### Calculated effective hole mass, effective electron mass and minimum direct gap for sheets that contain sulfur

For 11 sheets that contain sulfur I calculated the effective hole mass, effective electron mass and minimum direct gap with GLLB-SC, using GPAW. The results are in the table. The structures were relaxed beforehand with r2SCAN+D3(BJ), not with the method used here.

| crystal | form | hole mass (mₑ) | electron mass (mₑ) | minimum direct gap (eV) |
|---|---|---|---|---|
| HfS2 | 2 layers | 0.30 | 0.48 | 3.18 |
| HfPtSe2S2 | 2 layers | 0.38 | 0.44 | 1.04 |
| W2Se3S | single layer | 0.42 | 0.33 | 2.19 |
| ZrSn2S6 | single layer | 0.46 | 0.74 | 2.59 |
| ZrS2 | 2 layers | 0.34 | 0.56 | 2.98 |
| W3SeS5 | single layer | 0.41 | 0.31 | 2.41 |
| W2MoSeS5 | 2 layers | 1.06 | 0.37 | 1.94 |
| TiPt2Se4S2 | 2 layers | 0.46 | 1.00 | 0.88 |
| ZnPS3 | 2 layers | 0.53 | 0.27 | 3.95 |
| W2TeS3 | 2 layers | 0.78 | 0.43 | 1.92 |
| SnSeS | 3 layers | 0.44 | 0.37 | 1.78 |

Set side by side, the minimum direct gaps and effective hole masses of these crystals show no clear pattern. I split the table: the 4 crystals that contain tungsten average 0.67 mₑ in effective hole mass, the remaining ones 0.42 mₑ. W2MoSeS5 has the largest effective hole mass in the table, 1.06 mₑ, and HfS2 has the smallest effective hole mass, 0.30 mₑ.